We calculated the effective electron mass, effective hole mass and band gap of 13 crystals that contain silicon with AM05, running the calculations in SIESTA. The table gathers the results. The geometry of each crystal comes from an earlier relaxation with r2SCAN, a separate method. The mean atomic mass is listed for convenience. It is taken from the formula, not from the calculations.

| crystal | electron mass (mₑ) | mean atomic mass (u) | hole mass (mₑ) | band gap (eV) |
|---|---|---|---|---|
| SnSiO4 (P2_1) | 0.6 | 35.13 | 4.5 | 2.45 |
| ZnSiCl6 (P3) | 1.4 | 38.27 | 3.7 | 1.79 |
| Si2GePbO8 (P3m1) | 0.6 | 38.67 | 2.1 | 0.72 |
| ZrSi2GeO8 (P3m1) | 0.9 | 29.00 | 1.9 | 4.60 |
| HfSi2GeO8 (P3m1) | 0.8 | 36.27 | 1.9 | 4.56 |
| TiSi2GeO8 (P3m1) | 4.0 | 25.39 | 1.8 | 4.35 |
| HfSi3O8 (C2/m) | 0.9 | 32.56 | 1.5 | 3.33 |
| HfTi2SiC4 (P3m1) | 0.6 | 43.79 | 1.3 | 0.67 |
| Ti4PdPt3Si2Sn2 (Cmm2) | 0.8 | 98.06 | 0.8 | 0.77 |
| Ti4PdPt3SiSn3 (R3m) | 1.4 | 105.61 | 0.8 | 0.74 |
| Ti4PdPt3Si4 (P-43m) | 0.5 | 82.96 | 0.8 | 0.85 |
| Ti4PdPt3Si3Sn (R3m) | 0.6 | 90.51 | 0.8 | 0.80 |
| Ti2Pt2SiGe (R3m) | 0.5 | 97.77 | 0.7 | 0.86 |

In this table, mean atomic mass and effective hole mass tend to pull against each other, with a higher mean atomic mass in most cases pairing with a smaller effective hole mass. ZnSiCl6 and TiSi2GeO8 run against this tendency. ZnSiCl6 has the higher mean atomic mass of the two (38.27 u and 25.39 u), while its effective hole mass is larger (3.7 mₑ and 1.8 mₑ). Averaged over the 7 crystals that contain titanium, the effective hole mass is 1.0 mₑ, compared with 2.6 mₑ for the remaining crystals.